The minimum direct gap and effective electron mass listed here for 8 single layers are calculated values. We obtained them with r2SCAN in VASP. The crystal structures were relaxed beforehand with a different method, PBE+D3(BJ).

```
crystal	minimum direct gap (eV)	electron mass (mₑ)
Sb2Te3	1.04	0.1
HfS2	2.42	0.4
TeO2	2.95	0.5
ZrNCl	2.47	0.5
GaB3AsN3	1.01	0.7
NiO2	1.92	1.0
CdMoTeO6	3.60	1.1
ZrAsBr	2.06	2.0
```

The largest effective electron mass here is that of ZrAsBr, 2.0 mₑ, and the smallest is that of Sb2Te3, 0.1 mₑ. We see no clear connection between the effective electron mass and the minimum direct gap of these crystals.